For 8 films that contain aluminium we compute the electron affinity and minimum direct gap with PBE+D3(BJ), using SIESTA, and collect the results in the table below. All structures enter these calculations after a prior relaxation with PBEsol.

| crystal | crystal structure | film | electron affinity (eV) | minimum direct gap (eV) |
|---|---|---|---|---|
| GaAlN2(110) | P4/mmm | 8.3 Å | 3.3 | 1.7 |
| Al2Ga3Sb2As3(11-20) | R3m | 4.1 Å | 3.5 | 1.7 |
| Al5Sb4As(11-20) | R3m | 4.3 Å | 3.5 | 1.7 |
| AlP(10-10) | wurtzite | 16.7 Å | 3.8 | 1.9 |
| GaAlAs2(11-20) | P3m1 | 8.0 Å | 3.8 | 1.7 |
| Al5As2P3(100) | Imm2 | 7.9 Å | 4.2 | 1.3 |
| Al4AsP3(010) | Cm | 7.8 Å | 4.2 | 1.5 |
| Al2GaAs3(100) | I-4m2 | 10.1 Å | 4.3 | 1.2 |

The minimum direct gap spans a range from 1.2 eV for Al2GaAs3(100) to 1.9 eV for AlP(10-10). A larger electron affinity tends to go with a smaller minimum direct gap in this table. One exception concerns AlP(10-10) and GaAlN2(110): AlP(10-10) has the larger electron affinity, 3.8 eV compared with 3.3 eV, but its minimum direct gap, 1.9 eV, is larger than the 1.7 eV of GaAlN2(110).